### Calculated density, volume per atom and minimum direct gap of crystals that contain lead

Below are 12 crystals that contain lead with their density, volume per atom and minimum direct gap. Each value was computed in the unnamed code at the r2SCAN+rVV10 level.

| crystal | structure | density (g/cm³) | volume per atom (Å³) | minimum direct gap (eV) |
|---|---|---|---|---|
| BaHf2PbO6 | Imm2 | 9.24 | 14.3 | 4.36 |
| SrZrSnPbO6 | F-43m | 7.25 | 13.8 | 3.82 |
| HfTiPb2O6 | Pmm2 | 9.12 | 13.4 | 2.73 |
| PbZrO3 | Imma | 8.20 | 14.0 | 2.63 |
| ZnPb3O4 | I4mm | 8.33 | 18.7 | 2.22 |
| SnPbBr4 | P4/nmm | 5.90 | 30.3 | 1.95 |
| SiGePb2N4 | P3m1 | 7.50 | 15.8 | 1.90 |
| TaAlPb2O6 | Amm2 | 9.83 | 12.1 | 1.89 |
| ZnSiPbSe4 | I-4 | 5.15 | 28.4 | 1.67 |
| ScPbAsI2 | P-6m2 | 4.68 | 41.2 | 1.21 |
| ScPbSbBr2 | P-6m2 | 4.07 | 43.6 | 1.07 |
| SiPbTeC | R3m | 5.85 | 26.6 | 0.70 |

Top of the range in density: TaAlPb2O6, 9.83 g/cm³. Bottom: ScPbSbBr2, 4.07 g/cm³. A larger volume per atom usually goes with a lower density in this table.

Compare ZnPb3O4 and SrZrSnPbO6. ZnPb3O4 has the larger volume per atom, 18.7 Å³ against 13.8 Å³. Its density, 8.33 g/cm³, is still higher than the 7.25 g/cm³ of SrZrSnPbO6. ZnPb3O4 is denser than SrZrSnPbO6, although its volume per atom is larger. The reason is mass. The mean atomic mass of ZnPb3O4 is 93.9 u. For SrZrSnPbO6 it is 60.1 u. Density is mass over volume per atom. Among the 6 crystals that contain oxygen, the mean density is 8.66 g/cm³. Among the others it is 5.53 g/cm³. Whether each crystal can be made is not known from these calculations. Some are paper structures only.